Calculations with r2SCAN in VASP 6.6.1 provided the surface energy, band gap, electron affinity and mean nearest-neighbour distance of 10 films that contain nitrogen, which are presented in the following table.

\begin{tabular}{lrrrrrr}
\hline
crystal & crystal structure & film & surface energy (J/m²) & band gap (eV) & electron affinity (eV) & mean nearest-neighbour distance (Å) \\
\hline
Ge2SnN4(010) & P2\_1/m & 4.8 Å & 2.047 & 0.32 & 5.768 & 1.829 \\
Sn3N4(0001) & P6\_3/m & 5.2 Å & 1.854 & 0.18 & 5.640 & 2.005 \\
InN(110) & zinc blende & 8.8 Å & 1.532 & 0.59 & 4.721 & 2.121 \\
YN(001) & rock salt & 14.6 Å & 1.137 & 0.60 & 2.741 & 2.384 \\
HfMoN2O2(001) & C2/m & 13.0 Å & 0.670 & 1.46 & 5.835 & 1.879 \\
Si2SnN4(010) & P2\_1/m & 7.6 Å & 2.143 & 0.31 & 5.452 & 1.734 \\
AlN(001) & rock salt & 4.0 Å & 1.537 & 3.53 & 1.559 & 2.019 \\
Al2InN3(110) & Cmc2\_1 & 14.7 Å & 2.064 & 2.10 & 3.435 & 1.908 \\
AlBN2(11-20) & P3m1 & 4.3 Å & 1.622 & 2.43 & 2.715 & 1.571 \\
ScN(110) & zinc blende & 10.3 Å & 1.724 & 1.87 & 1.853 & 2.064 \\
\hline
\end{tabular}

- With a band gap of 3.53 eV, AlN(001) stands at the top of the set. Sn3N4(0001) stands at the bottom, with 0.18 eV.
- Crystals with a larger electron affinity tend to have a smaller band gap, although the trend is not without exceptions.
- HfMoN2O2(001) and Si2SnN4(010) go against this tendency. HfMoN2O2(001) has the larger electron affinity of the two (5.835 eV against 5.452 eV). Yet its band gap is larger: 1.46 eV against 0.31 eV.
- Crystals that contain aluminium, 3 in number, show a mean band gap of 2.69 eV, while the others show 0.76 eV.
- A comparison of YN(001) and AlBN2(11-20) shows that a nearly equal electron affinity (2.741 eV, 2.715 eV) can go with a clearly different band gap (0.60 eV, 2.43 eV).